Calculations with PBE in CP2K gave the effective electron mass and minimum direct gap of 12 crystals that contain calcium, which are listed here. The crystal structures had been relaxed beforehand with r2SCAN. No calculation is involved in the mean atomic mass, which is determined by the formula.

```
crystal,structure,electron mass (mₑ),mean atomic mass (u),minimum direct gap (eV)
Ca3Zn2CdSe3S3,P31m,0.16,58.04,1.6
CaAl2C2,P-3m1,0.39,23.61,1.9
Ca2NbBiO6,I4/m,0.60,47.80,2.0
BaCaTi2O6,P4/mmm,0.56,36.91,2.1
SrCaTi2O6,P4/mmm,0.55,31.94,2.1
Ca5ZnO6,P-6m2,0.49,30.15,2.6
CaZrIn2O6,R32,0.47,45.69,2.9
Ca2NbBiO6,Amm2,1.11,47.80,3.2
Ca2OF2,Cmmm,0.63,26.83,3.4
BaCaHf2O6,P4/mmm,0.48,63.04,3.7
CaHf2O5,Cmcm,1.91,59.63,4.9
CaCO3,R-3c,1.97,20.02,5.2
```

In most cases, a larger effective electron mass goes with a larger minimum direct gap. Ca2NbBiO6 (I4/m) and CaZrIn2O6 run against this tendency: Ca2NbBiO6 (I4/m) has the larger effective electron mass (0.60 mₑ against 0.47 mₑ), yet its minimum direct gap is smaller (2.0 eV against 2.9 eV). One more deviation occurs between BaCaTi2O6 and BaCaHf2O6. Despite the larger effective electron mass of BaCaTi2O6 (0.56 mₑ, compared with 0.48 mₑ for BaCaHf2O6), its minimum direct gap is smaller: 2.1 eV against 3.7 eV. The effective electron mass ranges from 0.16 mₑ for Ca3Zn2CdSe3S3 to 1.97 mₑ for CaCO3.